This entry gives the calculated change in volume per atom and distance to the site's neighbours for 9 point defects in crystals that contain germanium, obtained with PET-OMat-S in UPET.

```
crystal    crystal structure                                                             defect  change in volume (%)  mean distance to neighbours (Å)
Zn4SiGeO8               P3m1                                          N-doped, cell of 28 atoms                -0.375                            1.717
SiGe                     R3m                    25% P, +0.5% biaxial strain in the (0001) plane                -0.269                            2.390
SiGe2C                  Pmm2                                                            12.5% P                 3.462                            2.416
Ge2Se3S                   C2  Br-doped, +2% biaxial strain in the (100) plane, cell of 36 atoms                 0.699                            2.588
Ge5Sn7                  Pmm2                                                             10% As                 0.647                            2.688
WSiGe                 P4/nmm                                         Ni-doped, cell of 24 atoms                -0.193                            2.625
SiGe7                   P3m1                                         In-doped, cell of 32 atoms                 1.529                            2.598
Na2GeO3               Cmc2_1                                         Sb-doped, cell of 36 atoms                 2.595                            1.989
Si2GeSn                 P3m1                                         Al-doped, cell of 36 atoms                 0.539                            2.570
```

No crystal here exceeds SiGe2C with 12.5% P in change in volume per atom (3.462 %), and none falls below N-doped Zn4SiGeO8 (-0.375 %). Knowing the change in volume per atom of a crystal here says little about its distance to the site's neighbours.